Values of minimum optical phonon frequency, lattice parameter c, band gap and refractive index for 6 crystals of space group Fmm2 are given below. They were calculated with VASP 6.6.1 at the PBEsol level.

| crystal | min. optical phonon at Γ (cm⁻¹) | c (Å) | band gap (eV) | long-wavelength refractive index |
|---|---|---|---|---|
| ZrSi3O8 | -63 | 13.966 | 4.9 | 1.48 |
| HfSi3O8 | -57 | 13.862 | 4.9 | 1.46 |
| MgZnO2 | 107 | 9.139 | 1.7 | 1.95 |
| Si3SnO8 | -127 | 13.653 | 3.5 | 1.46 |
| Mg2Cd2Te3Se | 42 | 12.621 | 1.3 | 2.60 |
| Na4Mg2SeS3 | 97 | 12.896 | 2.6 | 1.90 |

The 3 crystals that contain silicon have a mean refractive index of 1.47. The others have a mean of 2.15. Crystals with a larger band gap mostly have a lower refractive index. Compare ZrSi3O8 with Si3SnO8. The band gap is 4.9 eV for ZrSi3O8 and 3.5 eV for Si3SnO8. The refractive index is 1.48 for ZrSi3O8 and 1.46 for Si3SnO8, so ZrSi3O8 has the higher refractive index despite its larger band gap. In the table below, a phonon frequency with a minus sign is imaginary. The structure is then not stable in the form given.